Computed formation energy and band gap for crystals of space group Cm

The table below lists the formation energy and band gap of 10 crystals of space group Cm, calculated with PBE+D3(BJ) in VASP. Mean atomic masses were taken from the formulas, not from the calculations.

| crystal | mean atomic mass (u) | formation energy (eV/atom) | band gap (eV) |
|---|---|---|---|
| Nb2WMoS8 | 60.2 | -1.0690 | 0.00 |
| HfPtSe3S | 107.1 | -0.8607 | 0.32 |
| Mo2Se3S | 76.8 | -0.7580 | 0.72 |
| Al6TeSe2S3 | 45.3 | -0.6933 | 1.25 |
| Ga5InSe4S2 | 70.3 | -0.5828 | 0.88 |
| Sn5SeS9 | 64.1 | -0.5106 | 1.07 |
| Al2TeSe | 65.1 | -0.4497 | 0.93 |
| VBiSe4 | 96.0 | -0.3051 | 0.00 |
| Re3MoTe3Se2S3 | 107.6 | -0.2841 | 0.00 |
| Sb2As2Te5Se | 111.0 | -0.0478 | 0.00 |

Crystals with a higher mean atomic mass mostly have a smaller band gap. Nb2WMoS8 and Mo2Se3S break the rule: Mo2Se3S has a higher mean atomic mass (76.8 u against 60.2 u) and still a larger band gap (0.72 eV against 0.00 eV).